**Data brief: mean nearest-neighbour distance, minimum direct gap and formation energy of crystals of space group P4/mmm**

Using CP2K 2026.2, PBE+D3(BJ) calculations were carried out for 11 crystals of space group P4/mmm. The table holds their calculated mean nearest-neighbour distance, minimum direct gap and formation energy. The mean atomic masses were derived from the formulas alone.

| crystal | mean nearest-neighbour distance (Å) | mean atomic mass (u) | minimum direct gap (eV) | formation energy (eV/atom) |
|---|---|---|---|---|
| CsRbI2 | 3.8969 | 118.0 | 3.5 | -1.79 |
| CsRbBr2 | 3.6666 | 94.5 | 4.1 | -1.97 |
| CsRbCl2 | 3.5136 | 72.3 | 4.9 | -2.08 |
| RbSrIBr2 | 3.2458 | 92.0 | 3.9 | -2.05 |
| RbPbIBr2 | 3.2322 | 115.9 | 1.2 | -1.36 |
| Ca2TeSe | 2.9721 | 71.7 | 1.6 | -1.91 |
| Na2ClF | 2.6162 | 25.1 | 5.2 | -2.26 |
| Na6BrClO2 | 2.4285 | 28.5 | 2.1 | -1.56 |
| Li2ClF | 2.2875 | 17.1 | 6.8 | -2.35 |
| Li6BrClO2 | 2.0801 | 18.9 | 4.9 | -1.94 |
| LiGaO2 | 1.9224 | 27.2 | 0.9 | -1.90 |

Where the mean atomic mass was higher, the mean nearest-neighbour distance was usually larger too. RbPbIBr2 (mean atomic mass 115.9 u, mean nearest-neighbour distance 3.2322 Å) and CsRbCl2 (mean atomic mass 72.3 u, mean nearest-neighbour distance 3.5136 Å) did not fit: the crystal with the higher mean atomic mass had the smaller mean nearest-neighbour distance. CsRbI2 had the largest mean nearest-neighbour distance, at 3.8969 Å, and LiGaO2 the smallest, at 1.9224 Å.